Values of transverse speed of sound and elastic constant C11 for 20 crystals of two elements are given below. They were calculated with tblite 0.8.0 at the GFN1-xTB level. Mean atomic mass comes from the chemical formula, not from the calculations.

| crystal | transverse speed of sound (km/s) | mean atomic mass (u) | C11 (GPa) |
|---|---|---|---|
| Nb7Au (Im-3m) | 2.2 | 106 | 153 |
| TaNb6 (I4/mmm) | 2.1 | 105 | 157 |
| Ge3Sn5 (P-43m) | 1.9 | 101 | 83 |
| AlPd7 (Fm-3m) | 1.4 | 96 | 156 |
| GeSn (zinc blende) | 2.0 | 96 | 86 |
| GeSn (P-3m1) | 1.5 | 96 | 65 |
| CuI (zinc blende) | 1.8 | 95 | 66 |
| Ge4Sn (I-4m2) | 2.3 | 82 | 106 |
| SiSn (zinc blende) | 2.3 | 73 | 85 |
| Si5Sn3 (P-4m2) | 2.6 | 62 | 113 |
| Ge4C (I-4m2) | 2.9 | 61 | 163 |
| AlAs (zinc blende) | 2.7 | 51 | 89 |
| SiGe (P3m1) | 3.3 | 50 | 131 |
| Si7Ge5 (P3m1) | 3.4 | 47 | 138 |
| RuO2 (Pa-3) | 3.2 | 44 | 281 |
| GeC (wurtzite) | 4.4 | 42 | 317 |
| TiS2 (Fd-3m) | 2.4 | 37 | 47 |
| TiC (zinc blende) | 3.2 | 30 | 236 |
| TiC (rock salt) | 5.3 | 30 | 464 |
| BN (zinc blende) | 10.1 | 12 | 752 |

In most cases, the crystal with the higher transverse speed of sound has the lower mean atomic mass. Nb7Au and AlPd7 go against this tendency. Nb7Au has the higher transverse speed of sound of the two (2.2 km/s against 1.4 km/s). Yet its mean atomic mass is higher: 106 u against 96 u.